**Crystals of space group P3m1: volume per atom and formation energy**

Listed are 19 crystals of space group P3m1 together with their volume per atom and formation energy. The values were calculated in Quantum ESPRESSO 7.5 with PBE+D3(BJ). The mean atomic mass is included for reference. It is derived from the composition, not calculated.

```
crystal     volume per atom (Å³)  mean atomic mass (u)  formation energy (eV/atom)
CdPb2I6                    39.42                 143.1                     -0.9058
In4I3Cl                    36.94                 109.4                     -0.6274
Bi6Te5Se                   32.68                 164.2                     -0.2258
Bi5SbTe5Se                 32.42                 157.0                     -0.2035
Bi2TeSe                    31.15                 156.1                     -0.2616
Sb6Te5Se                   30.35                 120.6                     -0.1322
GaIn3TeSe3                 29.31                  97.3                     -0.4315
Bi7AsSe4                   28.99                 154.5                     -0.1628
Hg2PCl                     28.43                 116.9                     -0.1165
In4Se3S                    28.40                  91.0                     -0.5050
SbAs2Te3                   27.36                 109.1                     -0.0308
AlIn2Te2S2                 27.26                  82.3                     -0.4183
Al2As3P4N3                 26.69                  37.1                      0.2237
Sn4SeS7                    22.92                  64.9                     -0.5166
Al2SeS                     22.89                  41.2                     -0.7802
AuAsPF                     20.67                  80.5                     -0.1221
CuAu2Br2Cl                 20.65                 108.8                     -0.0020
GePbCO                     16.07                  77.0                     -0.0592
AlB3AsN3                    8.72                  22.0                     -0.7627
```

For most pairs of crystals in the table, the one with the higher mean atomic mass also has the larger volume per atom. An exception is Bi7AsSe4 compared with In4I3Cl: its mean atomic mass is higher, 154.5 u against 109.4 u, yet its volume per atom, 28.99 Å³, is smaller than the 36.94 Å³ of In4I3Cl. With almost equal mean atomic mass, namely 109.4 u for In4I3Cl and 108.8 u for CuAu2Br2Cl, the two crystals nevertheless show a clear difference in volume per atom: 36.94 Å³ and 20.65 Å³.